Given: the formation energy, density of states near the Fermi level and net spin moment per atom of 17 crystals that contain neodymium, as calculated with PBEsol in VASP.

```
crystal,formation energy (eV/atom),DOS within 0.2 eV of the Fermi level (states/eV per atom),net moment per atom (μB)
Nd2TeO2 (P-3m1),-2.825,2.661,1.201
Nd2AlFeO6 (Fm-3m),-2.824,1.804,0.747
Nd2ZnO4 (I4/mmm),-2.798,1.524,0.857
Nd2FeO4 (I4/mmm),-2.740,1.911,1.228
Nd2FeNiO6 (P4/mmm),-2.273,1.851,0.976
Nd2HgSiO6 (P4/mmm),-2.180,1.211,0.676
Nd2FeRhO6 (P4/mmm),-2.122,1.861,0.978
NdFePO (P4/nmm),-2.008,1.807,0.713
NdPt2Si2 (I4/mmm),-1.042,1.550,0.684
NdPt3 (Cu3Au type),-0.805,2.073,0.681
NdAlAu (P6_3/mmc),-0.677,2.345,1.130
NdCo2Ge2 (I4/mmm),-0.625,1.414,0.705
NdYAu2Bi4 (P4mm),-0.597,0.924,0.417
NdAu2Ge2 (I4/mmm),-0.586,1.322,0.691
NdFeCoGe2 (I-4m2),-0.564,1.510,0.683
LaNdB4C4 (P4/m),-0.475,0.696,0.337
NdZn2Si2 (I4/mmm),-0.463,1.466,0.718
```

Crystals with a higher density of states near the Fermi level mostly have a larger net spin moment per atom. NdPt3 breaks this tendency: its density of states near the Fermi level is higher than that of Nd2ZnO4 (2.073 states/eV per atom against 1.524 states/eV per atom), yet its net spin moment per atom is smaller (0.681 μB against 0.857 μB).